### Calculated net spin moment per atom and work function for films with (11-20) faces

Listed are 10 films with (11-20) faces with their net spin moment per atom and work function, all calculated with LDA as implemented in CP2K. The geometries were relaxed with PBEsol prior to these calculations.

| crystal | crystal structure | film | net moment per atom (μB) | work function (eV) |
|---|---|---|---|---|
| CrTe(11-20) | NiAs type | 8.1 Å | 1.9 | 4.3 |
| Cr2SbTe(11-20) | P-6m2 | 8.0 Å | 1.6 | 4.5 |
| CrSb(11-20) | NiAs type | 3.9 Å | 1.5 | 5.2 |
| MnCoGe(11-20) | P6_3/mmc | 4.0 Å | 1.4 | 4.5 |
| Fe3Ge2(11-20) | P-6m2 | 3.9 Å | 1.3 | 4.6 |
| MnCdSeS(11-20) | R3m | 7.6 Å | 1.2 | 4.6 |
| MnSiSb2(11-20) | P3m1 | 8.1 Å | 0.8 | 4.8 |
| CrCuS2(11-20) | R3m | 6.9 Å | 0.8 | 4.9 |
| KTiSe2(11-20) | R3m | 7.5 Å | 0.2 | 2.5 |
| VTl2CS(11-20) | P-6m2 | 6.9 Å | 0.2 | 3.8 |

For the 4 crystals that contain chromium, the mean net spin moment per atom comes to 1.4 μB, while the other crystals give 0.8 μB. The table gives no sign of a systematic relation between work function and net spin moment per atom.